## Band gaps of crystals of space group I-4m2

I ran PBE0 calculations in VASP for 16 crystals of space group I-4m2. The table gives their band gaps. The crystal structures had been relaxed beforehand with PBEsol, a different method from the one used here. Mean atomic mass needs no calculation here. The formula alone gives it.

| crystal | band gap (eV) | mean atomic mass (u) |
|---|---|---|
| Ga5SbAs2P2 | 2.00 | 68.2 |
| MgHg4S5 | 1.58 | 98.7 |
| Al3Ga2In2P7 | 2.91 | 47.6 |
| AlGa4As4P | 2.35 | 63.7 |
| Si9Ge | 1.73 | 32.5 |
| Ga2InB2As5 | 1.63 | 65.0 |
| ScNbSiGeO8 | 5.51 | 30.5 |
| MgHg4Se5 | 0.85 | 122.2 |
| Al3SbP2 | 2.30 | 44.1 |
| MgHg4Te5 | 0.78 | 146.5 |
| HfSi2GeO8 | 4.00 | 36.3 |
| ScTaO4 | 4.91 | 48.3 |
| ZrGeO4 | 5.54 | 38.0 |
| Mg3Se2S | 4.47 | 43.8 |
| TaAlO4 | 4.47 | 45.3 |
| In2CuSbS2 | 1.02 | 79.8 |

The largest band gap belongs to ZrGeO4, with 5.54 eV. The smallest belongs to MgHg4Te5, with 0.78 eV. Crystals with a larger band gap mostly have a lower mean atomic mass. It is a tendency, not a strict rule. ScTaO4 is one case that doesn't fit. Its band gap of 4.91 eV is larger than the 1.73 eV of Si9Ge. Its mean atomic mass of 48.3 u is higher than the 32.5 u of Si9Ge. The 5 crystals that contain oxygen have a mean band gap of 4.89 eV. The others average 1.97 eV.